### Calculated effective electron mass and volume per atom of crystals that contain phosphorus

Listed are 13 crystals that contain phosphorus together with their effective electron mass and volume per atom. The numbers come from calculations with TPSS, run in VASP. A word of caution: whether all of these crystals can be made is not something these calculations show. Some of them have never left the paper.

| crystal | structure | electron mass (mₑ) | volume per atom (Å³) |
|---|---|---|---|
| InPS4 | I-4 | 0.44 | 25.9 |
| GaAlP2 | R3m | 0.33 | 20.7 |
| AlBP2 | R3m | 0.32 | 16.1 |
| AlInP2 | R3m | 0.32 | 23.3 |
| Al4As3P | Pm | 0.31 | 22.6 |
| SrZnPF | P4/nmm | 0.25 | 18.3 |
| Mg6As2PBr3 | R32 | 0.23 | 25.8 |
| Rb2Mg2SbP | P4mm | 0.19 | 31.1 |
| AlGaSbP | Pmm2 | 0.15 | 24.8 |
| MgSnAsP | I2_12_12_1 | 0.10 | 26.8 |
| Al2In4As3P3 | Cm | 0.06 | 25.6 |
| Ga3As2P | Imm2 | 0.05 | 22.3 |
| Ga5As4P | Cm | 0.04 | 22.7 |

- There is no clear trend linking the effective electron mass to the volume per atom in this set.
- At 31.1 Å³, Rb2Mg2SbP tops the table in volume per atom, while AlBP2 sits at the bottom with 16.1 Å³.
- Averaged over the 3 crystals that contain magnesium, the volume per atom is 27.9 Å³, compared with 22.2 Å³ for the rest.